### Calculated values for crystals of space group R3m: mean nearest-neighbour distances

Collected below are the mean nearest-neighbour distances of 8 crystals of space group R3m, obtained from PBE+D3 calculations carried out with SIESTA. As for the mean atomic mass, it follows from the formula alone and is not a product of the calculations.

| crystal | mean nearest-neighbour distance (Å) | mean atomic mass (u) |
|---|---|---|
| ZnSiN2 | 1.79 | 30.4 |
| GaAgBrN | 2.18 | 67.9 |
| MgZnIN | 2.41 | 57.6 |
| MgZn3CdSe5 | 2.50 | 72.8 |
| Hg5TeSeS3 | 2.61 | 130.6 |
| Zn5Te4Se | 2.61 | 91.6 |
| Cd5Te4Se | 2.78 | 115.1 |
| Hg5Te4Se | 2.79 | 159.2 |

Crystals with a larger mean nearest-neighbour distance tend to have a higher mean atomic mass as well. The tendency is not without exceptions. Thus MgZnIN has a larger mean nearest-neighbour distance than GaAgBrN (2.41 Å against 2.18 Å), yet its mean atomic mass is lower: 57.6 u compared with 67.9 u. Replacing one element by the next member below it in the same group, as in Zn5Te4Se 2.61 Å, Cd5Te4Se 2.78 Å, Hg5Te4Se 2.79 Å, raises the mean nearest-neighbour distance at every step.